**Crystals of the NiAs type that contain tellurium and their calculated volume per atom and density**

For 12 crystals of the NiAs type that contain tellurium, the table gives the volume per atom and density as obtained from PBE calculations carried out with VASP. The column with the mean atomic mass is taken from the formula of each crystal rather than computed. As is usual for PBE, the volumes here are likely to be slightly too large, and the densities slightly too low.

```
crystal  volume per atom (Å³)  density (g/cm³)  mean atomic mass (u)
BaTe                    44.27             4.97                 132.5
BTe                     16.90             6.80                  69.2
TiTe                    21.39             6.81                  87.7
HgTe                    29.43             9.26                 164.1
TeO                     18.08             6.59                  71.8
WTe                     21.89            11.81                 155.7
RhTe                    20.30             9.43                 115.3
PdTe                    22.02             8.82                 117.0
BeTe                    19.30             5.88                  68.3
NiTe                    18.55             8.34                  93.1
BiTe                    35.39             7.90                 168.3
CdTe                    29.17             6.83                 120.0
```

There is a general tendency in the table for the mean atomic mass to be higher when the volume per atom is larger. BaTe and HgTe go against this trend. BaTe has the larger volume per atom of the two (44.27 Å³ against 29.43 Å³), yet its mean atomic mass, 132.5 u, is lower than that of HgTe, 164.1 u. The largest volume per atom in the table belongs to BaTe (44.27 Å³), the smallest to BTe (16.90 Å³).